### Crystals that contain vanadium compared by elastic constant C33 and shear modulus

The values below are calculated with SevenNet-l3i5 in SevenNet 0.13.0 and cover the elastic constant C33 and shear modulus of 14 crystals that contain vanadium.

| crystal | C33 (GPa) | shear modulus (GPa) |
|---|---|---|
| TiTa2V5C4 (P3m1) | 325.80 | 77 |
| ZrHfVN3 (P3m1) | 314.05 | 95 |
| TaVWC3 (P3m1) | 395.45 | 114 |
| V4SeS7 (R3m) | 54.64 | 10 |
| Ti6VSiC4 (P-6m2) | 248.76 | 80 |
| Sc2V2CuIr (P4/mmm) | 139.07 | 30 |
| Hf4VCN4 (R3m) | 366.05 | 108 |
| ScVZn2 (P4/mmm) | 110.58 | 30 |
| VMoC (P3m1) | 307.15 | 72 |
| VGaSi2O8 (I-4m2) | 351.53 | 73 |
| Ta2NbVC4 (P-6m2) | 613.56 | 108 |
| VMnN2 (R-3m) | 388.72 | 91 |
| TaVCo6 (P-6m2) | 366.36 | 68 |
| HfTi4V2N7 (R3m) | 445.81 | 111 |

With 114 GPa, TaVWC3 tops the table in shear modulus, and V4SeS7 comes last with 10 GPa. The shear modulus and the elastic constant C33 follow a common tendency, with a higher shear modulus generally going with a higher elastic constant C33. The tendency does not hold for ZrHfVN3 and TaVCo6. With a shear modulus of 95 GPa, ZrHfVN3 exceeds TaVCo6 (68 GPa) in this respect, but its elastic constant C33 of 314.05 GPa is lower than that of TaVCo6, which is 366.36 GPa. The comparison of TaVWC3 with Ta2NbVC4 yields another exception. Here TaVWC3 shows the higher shear modulus, 114 GPa against 108 GPa, and nonetheless its elastic constant C33 is lower, 395.45 GPa against 613.56 GPa. The 3 crystals that contain hafnium have a mean shear modulus of 105 GPa, and the others one of 68 GPa.